The density and mean nearest-neighbour distance shown for the following 14 crystals of four elements were obtained by calculation, with PBEsol as the method and VASP as the code.

| crystal | structure | density (g/cm³) | mean nearest-neighbour distance (Å) |
|---|---|---|---|
| K3Li3AsP | R3m | 1.887 | 2.7718 |
| Na4Mg2SeS3 | Pmm2 | 2.073 | 2.6431 |
| AlIn4Sb3P2 | Imm2 | 5.137 | 2.6491 |
| TiNbAl4Ni2 | Pmm2 | 5.348 | 2.5421 |
| ZnCdSn2As4 | I-4 | 5.596 | 2.5243 |
| GaCuTeSe | Cc | 5.865 | 2.4425 |
| YScInN3 | Cm | 6.330 | 2.2785 |
| HfTiV2Si4 | Pm | 6.415 | 2.4581 |
| MnBiSe2I | C2/m | 6.909 | 2.7040 |
| HfTaNb2Si8 | Imm2 | 7.099 | 2.5172 |
| NbW2Si5Ge | I4mm | 8.911 | 2.6215 |
| TaNb3C2N2 | Pm | 9.704 | 2.2142 |
| Zr3Hf3CN5 | P31m | 10.519 | 2.2620 |
| Ta4WMoC6 | P3m1 | 13.910 | 2.1977 |

The largest mean nearest-neighbour distance in the table belongs to K3Li3AsP, at 2.7718 Å, and the smallest to Ta4WMoC6, at 2.1977 Å. As a rule, the density is lower where the mean nearest-neighbour distance is larger, though the trend is not strict. One exception is NbW2Si5Ge. Its mean nearest-neighbour distance of 2.6215 Å is larger than the 2.4425 Å of GaCuTeSe, but its density, 8.911 g/cm³, is higher than that of GaCuTeSe, 5.865 g/cm³. The mean nearest-neighbour distance of Na4Mg2SeS3, 2.6431 Å, is close to the 2.6215 Å of NbW2Si5Ge. Their values of the density are well apart, 2.073 g/cm³ and 8.911 g/cm³.